### Maximum gap near the Fermi level, change in volume per atom and distance to the site's neighbours: calculated values for point defects in crystals that contain gold

For 6 point defects in crystals that contain gold, the maximum gap near the Fermi level, change in volume per atom and distance to the site's neighbours were calculated with PBEsol in the unnamed code. The results are listed in the table below.

```
crystal    crystal structure                      defect  max. gap near the Fermi level (eV)  change in volume (%)  mean distance to neighbours (Å)
Cs4Au6S5                P31m                      25% Ba                                 2.1                −5.308                            3.899
La3Au3Bi4              I-43d  Ni-doped, cell of 40 atoms                                 0.3                −0.992                            2.893
CsAuO                 I4/mmm                     8.33% F                                 0.8                 1.035                            2.669
AuO                   P2_1/c   S-doped, cell of 32 atoms                                 0.2                 2.047                            2.260
Cs2CuAuO2               C2/m  Pb-doped, cell of 36 atoms                                 0.5                 1.776                            2.246
KAuS                    Cmcm   N-doped, cell of 24 atoms                                 1.3                −0.147                            1.978
```

The maximum gap near the Fermi level ranges from 0.2 eV for S-doped AuO to 2.1 eV for Cs4Au6S5 with 25% Ba. There is a general tendency for the maximum gap near the Fermi level to be smaller where the change in volume per atom is larger. The tendency does not hold for CsAuO with 8.33% F and Ni-doped La3Au3Bi4. The change in volume per atom of CsAuO with 8.33% F, 1.035 %, is larger than that of Ni-doped La3Au3Bi4, −0.992 %, but its maximum gap near the Fermi level, 0.8 eV, is larger than the 0.3 eV of Ni-doped La3Au3Bi4.